The values in the table come from PBEsol0 calculations in VASP 6.6.1 and give the minimum direct gaps of 10 crystals that contain oxygen. The calculations start from crystal structures relaxed with HSE06. Unlike the other values, the mean atomic mass follows from the formula and requires no calculation.

| crystal | minimum direct gap (eV) | mean atomic mass (u) |
|---|---|---|
| La2ScInO6 (C2/m) | 6.5 | 53.4 |
| GeO2 (P4_12_12) | 6.2 | 34.9 |
| ZrTi2SiO8 (Cmmm) | 4.2 | 28.6 |
| La2ScGaO6 (C2/m) | 6.4 | 48.8 |
| La2MgSiO6 (R-3) | 6.4 | 42.6 |
| ZrHfTi2O8 (Cmmm) | 4.6 | 41.1 |
| LiTaO3 (R3c) | 6.0 | 47.2 |
| La2ScAlO6 (C2/m) | 6.2 | 44.6 |
| Sr2HfTiO6 (I4/m) | 5.0 | 49.8 |
| Si2N2O (Cmc2_1) | 7.2 | 20.0 |

In this table, the minimum direct gap does not follow the mean atomic mass in any clear way.